Crystals of two elements: maximum zone-centre phonon frequency without LO shift and formation energy from calculation

Using PBE as implemented in VASP, we computed the maximum zone-centre phonon frequency without LO shift and formation energy of 10 crystals of two elements, and the table shows them side by side. The mean atomic mass is not a calculated result. It follows directly from the chemical formula.

| crystal | max. phonon at Γ, no LO shift (cm⁻¹) | formation energy (eV/atom) | mean atomic mass (u) |
|---|---|---|---|
| BeS (NiAs type) | 584 | -0.544 | 20.54 |
| BaF2 (Pnma) | 320 | -3.828 | 58.44 |
| SnS2 (Fd-3m) | 304 | -0.364 | 60.94 |
| ZnAg (CsCl type) | 144 | -0.043 | 86.62 |
| NbMo (R-3m) | 222 | 0.255 | 94.43 |
| Cu2Ir (I4/mmm) | 226 | 0.141 | 106.44 |
| Ag3Pd (Cmmm) | 178 | -0.046 | 107.51 |
| OsSi (P2_13) | 469 | -0.357 | 109.16 |
| InSn (Cmme) | 84 | 0.025 | 116.76 |
| Ta2N (CdI2 type) | 549 | -0.807 | 125.30 |

No other crystal in the table reaches the maximum zone-centre phonon frequency without LO shift of BeS, 584 cm⁻¹, and none falls below that of InSn, 84 cm⁻¹. In most rows, maximum zone-centre phonon frequency without LO shift and formation energy pull in opposite directions: a higher maximum zone-centre phonon frequency without LO shift usually comes with a lower formation energy. One pair that goes against it is BeS and BaF2. Although BeS has the higher maximum zone-centre phonon frequency without LO shift, 584 cm⁻¹ compared with 320 cm⁻¹, its formation energy of -0.544 eV/atom is higher than the -3.828 eV/atom of BaF2.